The table below lists the mean nearest-neighbour distance and surface energy of 11 films that contain silicon, all calculated with PET-OMAD-S in UPET 0.3.1.

```
crystal,crystal structure,film,mean nearest-neighbour distance (Å),surface energy (J/m²)
SiGeC(11-20),P3m1,5.0 Å,1.8445,1.100
VWSi2Ge2(110),P4/mmm,4.6 Å,2.4967,1.814
TiPtSi2(010),P2_1/m,5.6 Å,2.4253,1.861
SnSiO4(100),P-42_1m,9.1 Å,1.7682,1.076
Si3Ge2C3(110),Fmm2,4.7 Å,1.8823,1.315
TiTaSi4(100),C2/m,13.6 Å,2.5199,1.452
IrSi(100),Pnma,11.1 Å,2.3892,2.765
PtSi(100),Pnma,8.5 Å,2.3855,1.654
CaSi2(11-20),CdI2 type,7.8 Å,2.6051,0.773
HfTiSi2(100),Pmn2_1,3.7 Å,2.4999,2.120
TiSi(110),rock salt,8.9 Å,2.4797,2.089
```

At one end of the range of surface energies stands IrSi(100), with 2.765 J/m². At the other end is CaSi2(11-20), with 0.773 J/m². No clear tendency links the mean nearest-neighbour distances to the surface energies of these crystals. Compare IrSi(100) and PtSi(100). Their mean nearest-neighbour distances are nearly equal (2.3892 Å and 2.3855 Å), whereas the surface energy is 2.765 J/m² for the one and 1.654 J/m² for the other.